### Calculated electron affinity, surface energy and ionisation energy for films with (11-20) faces that contain silicon

For 16 films with (11-20) faces that contain silicon, the electron affinity, surface energy and ionisation energy were calculated with PBEsol using GPAW, and the results are collected in the table.

```
crystal            crystal structure    film  electron affinity (eV)  surface energy (J/m²)  ionisation energy (eV)
MgSiAs2(11-20)                  P3m1  10.1 Å                   4.311                    0.3                    4.73
CdSiCS(11-20)                   P3m1  10.0 Å                   4.000                    0.4                    4.85
Si3Ge4C(11-20)                  P3m1   3.7 Å                   4.203                    0.6                    4.83
SiGe2Pb(11-20)                  P3m1   4.2 Å                   4.495                    0.7                    4.86
BaTlSiH(11-20)                  P3m1   6.8 Å                   3.656                    0.7                    3.80
Si2GeC(11-20)                   P3m1   3.5 Å                   4.474                    0.8                    4.74
CaLi4MgSi2(11-20)                R3m  11.2 Å                   3.431                    0.8                    3.63
Si7C(11-20)                     P3m1   3.6 Å                   4.437                    0.8                    5.18
SrAl2Si2(11-20)                P-3m1  10.4 Å                   3.523                    0.9                    3.61
Si2Ge2SnC(11-20)                P3m1   3.8 Å                   4.352                    0.9                    4.92
Y3Si2I(11-20)                  P-3m1   4.1 Å                   3.358                    1.1                    3.75
SiSnC(11-20)                    P3m1   3.6 Å                   4.063                    1.2                    5.15
Si3PbC4(11-20)                  P3m1   8.1 Å                   4.090                    1.3                    4.24
Al2CuSiN4(11-20)               P-6m2   6.3 Å                   4.758                    1.8                    5.19
SiSnC2(11-20)                    R3m  10.0 Å                   4.662                    2.0                    5.06
WSiC2(11-20)                  P6_3mc   6.2 Å                   4.820                    2.2                    4.99
```

The ionisation energy ranged from 3.61 eV for SrAl2Si2(11-20) to 5.19 eV for Al2CuSiN4(11-20), so these two crystals had the lowest and the highest ionisation energy in the set. A larger electron affinity tended to go with a higher ionisation energy in this set. Comparing Si2GeC(11-20) with SiSnC(11-20) went against the tendency: the electron affinity of Si2GeC(11-20) was larger (4.474 eV against 4.063 eV), yet its ionisation energy was lower (4.74 eV against 5.15 eV). The 9 crystals that contain carbon had a mean ionisation energy of 4.88 eV, against 4.22 eV for the remaining crystals.